Calculated maximum zone-centre phonon frequency without LO shift, mean nearest-neighbour distance, minimum optical phonon frequency and formation energy of 14 crystals of three elements. Method SevenNet-l3i5, program SevenNet 0.13.0.

```
crystal    structure  max. phonon at Γ, no LO shift (cm⁻¹)  mean nearest-neighbour distance (Å)  min. optical phonon at Γ (cm⁻¹)  formation energy (eV/atom)
TiSiC2        P6_3mc                                   790                               1.9223                            87.63                       -0.13
InCuO2          R-3m                                   618                               1.9385                           120.05                       -1.15
Nb8Ag2O21       C2/m                                   880                               2.0007                            36.35                       -2.25
HfAl4C4        P-3m1                                   822                               2.0436                            63.86                       -0.35
ZnCdO2         P-4m2                                   480                               2.0714                            95.86                       -1.19
HfGeO4          R-3m                                   565                               2.1106                          -161.29                       -2.20
AlIn6N7         C2/m                                   563                               2.2264                          -249.40                        0.13
SrCaH4        Pmn2_1                                  1121                               2.3518                            77.65                       -0.53
V6FeAu          Pm-3                                   242                               2.4094                           131.15                       -0.08
Ga3As2P         Imm2                                   331                               2.4139                            82.57                       -0.38
CoNi2Mo        F-43m                                   188                               2.4983                           114.28                        0.03
Ta6CuAu         Pm-3                                   195                               2.6551                            63.04                        0.06
Zn3Te2Se       P-3m1                                   134                               2.7923                           -65.95                       -0.25
Ti2TaW         F-43m                                   217                               2.8062                            78.78                       -0.11
```

No clear link between minimum optical phonon frequency and mean nearest-neighbour distance appears here. Similar minimum optical phonon frequency, different mean nearest-neighbour distance: HfAl4C4 has 63.86 cm⁻¹ and 2.0436 Å, Ta6CuAu has 63.04 cm⁻¹ and 2.6551 Å. Phonon frequencies listed as negative are imaginary. Where they occur, the structure is not stable in this form.